## Calculated elastic constant C13, Young's modulus and elastic constant C12 of crystals of four elements

Below are 11 crystals of four elements with their elastic constant C13, Young's modulus and elastic constant C12. We computed them with PET-MAD-S 1.6, using UPET.

| crystal | C13 (GPa) | Young's modulus (GPa) | C12 (GPa) |
|---|---|---|---|
| SrLi4Se2Br2 (P4/mmm) | 15.6 | 31.3 | 17 |
| Lu6ZnGeC2 (P4/mmm) | 47.6 | 172.3 | 49 |
| BaCaW2O8 (I-4) | 51.0 | 78.6 | 63 |
| Ta2Mo2Si7Ge (P4mm) | 65.2 | 360.4 | 116 |
| AuPdSnBi (P3m1) | 65.7 | 39.4 | 69 |
| Zr4CdGeC2 (P-6m2) | 66.3 | 154.9 | 60 |
| PdPtSbAs (P3m1) | 86.5 | 65.5 | 90 |
| ScAl2Ga3N6 (P3m1) | 103.2 | 220.1 | 122 |
| HfTi4NbC6 (P3m1) | 134.5 | 433.0 | 124 |
| AlGaWO6 (P-42_1m) | 145.0 | 314.7 | 179 |
| Nb4AlSiN2 (P-6m2) | 156.7 | 264.1 | 124 |

Crystals with a higher Young's modulus mostly have a higher elastic constant C12 as well. The trend fails for Lu6ZnGeC2 and AuPdSnBi. Lu6ZnGeC2 has the higher Young's modulus of the two, 172.3 GPa against 39.4 GPa. Still, its elastic constant C12 is lower, at 49 GPa against 69 GPa.